Table contents: surface energy and density of states near the Fermi level of 10 films that contain rhenium, from PBEsol calculations performed with Quantum ESPRESSO 7.5.

```json
[
  {"crystal": "ReMo2(100)", "crystal structure": "Fmmm", "film": "4.7 Å", "surface energy (J/m²)": 3.75, "DOS within 0.2 eV of the Fermi level (states/eV per atom)": 1.36},
  {"crystal": "RuRe(10-10)", "crystal structure": "R-3m", "film": "5.5 Å", "surface energy (J/m²)": 3.38, "DOS within 0.2 eV of the Fermi level (states/eV per atom)": 1.19},
  {"crystal": "NbReSi(10-10)", "crystal structure": "P-62m", "film": "5.9 Å", "surface energy (J/m²)": 3.02, "DOS within 0.2 eV of the Fermi level (states/eV per atom)": 1.01},
  {"crystal": "RuRe3(100)", "crystal structure": "Imm2", "film": "8.2 Å", "surface energy (J/m²)": 3.72, "DOS within 0.2 eV of the Fermi level (states/eV per atom)": 0.77},
  {"crystal": "HfRe2(10-10)", "crystal structure": "P6_3/mmc", "film": "13.6 Å", "surface energy (J/m²)": 3.09, "DOS within 0.2 eV of the Fermi level (states/eV per atom)": 0.76},
  {"crystal": "NbReGe4(100)", "crystal structure": "C2/m", "film": "8.3 Å", "surface energy (J/m²)": 1.43, "DOS within 0.2 eV of the Fermi level (states/eV per atom)": 0.66},
  {"crystal": "PtRuRe2Si2(100)", "crystal structure": "Pmn2_1", "film": "5.9 Å", "surface energy (J/m²)": 2.69, "DOS within 0.2 eV of the Fermi level (states/eV per atom)": 0.65},
  {"crystal": "AlRe2B2(110)", "crystal structure": "Cmmm", "film": "8.8 Å", "surface energy (J/m²)": 3.11, "DOS within 0.2 eV of the Fermi level (states/eV per atom)": 0.57},
  {"crystal": "MgReN2(11-20)", "crystal structure": "P6_3/mmc", "film": "7.2 Å", "surface energy (J/m²)": 1.34, "DOS within 0.2 eV of the Fermi level (states/eV per atom)": 0.50},
  {"crystal": "TaReTe2S2(110)", "crystal structure": "Imm2", "film": "15.3 Å", "surface energy (J/m²)": 0.59, "DOS within 0.2 eV of the Fermi level (states/eV per atom)": 0.46}
]
```

- The density of states near the Fermi level of ReMo2(100), 1.36 states/eV per atom, is the maximum of the set. The minimum, 0.46 states/eV per atom, belongs to TaReTe2S2(110).
- In most cases the density of states near the Fermi level is higher where the surface energy is higher.
- AlRe2B2(110) deviates from this trend: its surface energy (3.11 J/m²) exceeds that of NbReSi(10-10) (3.02 J/m²), yet its density of states near the Fermi level (0.57 states/eV per atom) is lower than that of NbReSi(10-10) (1.01 states/eV per atom).